## Calculated elastic constant C33, maximum zone-centre phonon frequency without LO shift and shear modulus for crystals of two elements

The table lists 20 crystals of two elements with their elastic constant C33, maximum zone-centre phonon frequency without LO shift and shear modulus, calculated with r2SCAN in the unnamed plane-wave code.

```
crystal  structure  C33 (GPa)  max. phonon at Γ, no LO shift (cm⁻¹)  shear modulus (GPa)
Ta2Nb    CdI2 type     273.69                                 166.1                58.99
HgTe        P3_221      34.96                                 176.8                 9.69
Ta8Cr       I4/mmm     300.71                                 203.1                64.23
LaMg7       P4/mmm      53.74                                 247.6                25.59
NiSb     NiAs type     196.57                                 258.3                58.25
Ge11Pb        P3m1     151.11                                 285.5                43.75
TaAl3       I4/mmm     301.99                                 368.7               115.87
AcN       wurtzite      79.61                                 390.2                17.95
WSi2        P6_222     448.44                                 421.8               165.96
Al2Pt       I4/mmm     377.66                                 442.3                44.07
SiGe         P-6m2     203.89                                 470.7                62.74
Gd2O3        P-3m1     171.21                                 474.7                49.75
Al2Co       I4/mmm     223.86                                 475.1                69.92
Si11Sn          R3     210.29                                 507.8                62.33
TaN        WC type     863.86                                 548.1               258.74
Gd2O3        P-4m2     201.58                                 566.0                46.39
Nb2C     CdI2 type     446.01                                 614.3               103.93
WC         WC type     993.31                                 618.9               296.89
NiO       P4_2/mmc     495.25                                 704.9                62.96
WO2         rutile     547.11                                 722.0               163.92
```

The elastic constant C33 ranges from 34.96 GPa for HgTe to 993.31 GPa for WC. A higher shear modulus tends to go with a higher elastic constant C33 in this table. The tendency does not hold for SiGe and Al2Pt. Although SiGe has the higher shear modulus, 62.74 GPa compared with 44.07 GPa, its elastic constant C33 of 203.89 GPa is lower than the 377.66 GPa of Al2Pt. TaAl3 and NiO form a further exception: TaAl3 has the higher shear modulus (115.87 GPa against 62.96 GPa), yet its elastic constant C33 of 301.99 GPa is lower than the 495.25 GPa of NiO. A mean elastic constant C33 of 662.95 GPa holds for the 3 crystals that contain tungsten, against 269.76 GPa for the rest.